Results for crystals of space group Amm2: Young's modulus, bulk modulus and maximum zone-centre phonon frequency without LO shift

This table contains Young's modulus, bulk modulus and maximum zone-centre phonon frequency without LO shift of 10 crystals of space group Amm2, computed at the MACE-MPA-0 level with MACE.

| crystal | Young's modulus (GPa) | bulk modulus (GPa) | max. phonon at Γ, no LO shift (cm⁻¹) |
|---|---|---|---|
| In5Au3Sn3Sb | 18.3 | 47 | 127.8 |
| BaZrSi2 | 68.2 | 48 | 321.8 |
| LuYInNi2 | 95.5 | 81 | 199.6 |
| In3Ni5AgAu7 | 45.4 | 115 | 195.4 |
| Mn5Ir2Mo | 191.6 | 120 | 203.1 |
| Ti3Al2Ni2Cu3 | 145.8 | 130 | 348.2 |
| SrCaRu2O6 | 175.3 | 151 | 551.6 |
| Al3NiPtRh | 130.4 | 184 | 326.2 |
| Zr2VRu3Si3 | 226.9 | 206 | 405.4 |
| TiWMoSi3 | 283.8 | 219 | 377.8 |

Crystals with a higher Young's modulus mostly have a higher bulk modulus as well. An exception is seen for Mn5Ir2Mo and Al3NiPtRh: Mn5Ir2Mo has the higher Young's modulus of the two (191.6 GPa against 130.4 GPa), yet its bulk modulus is lower (120 GPa against 184 GPa). At the top of the range in Young's modulus stands TiWMoSi3 with 283.8 GPa. At the bottom stands In5Au3Sn3Sb with 18.3 GPa.